# Table of Debye temperature and longitudinal speed of sound for crystals with the spinel structure that contain oxygen

The table below lists the Debye temperature and longitudinal speed of sound of 10 crystals with the spinel structure that contain oxygen, as calculated with r2SCAN in the unnamed plane-wave code.

```
crystal  elastic Debye temperature (K)  longitudinal speed of sound (km/s)
Cd2SnO4                         337.73                                5.38
ZnIn2O4                         442.65                                6.02
Zn2SnO4                         428.11                                6.17
MgIn2O4                         472.74                                6.30
MgRh2O4                         455.04                                6.51
ZnGa2O4                         575.08                                7.13
Mg2SnO4                         574.39                                7.24
Sc2ZnO4                         622.35                                7.87
MgCo2O4                         634.08                                7.94
ZnAl2O4                         765.67                                8.82
```

Of the crystals listed, ZnAl2O4 has the highest Debye temperature, 765.67 K, and Cd2SnO4 has the lowest Debye temperature, 337.73 K. The Debye temperatures roughly follow the longitudinal speeds of sound, with the higher Debye temperatures found mostly among the crystals of higher longitudinal speed of sound. Compare Zn2SnO4 and ZnIn2O4: the longitudinal speed of sound is higher for Zn2SnO4 (6.17 km/s against 6.02 km/s), whereas the Debye temperature of Zn2SnO4 is lower (428.11 K against 442.65 K). This does not follow the tendency. The mean Debye temperature is 446.74 K among the 3 crystals that contain tin and 566.80 K among those that do not. Descending the group for the exchanged element (ZnAl2O4 765.67 K, ZnGa2O4 575.08 K, ZnIn2O4 442.65 K), each step lowers the Debye temperature.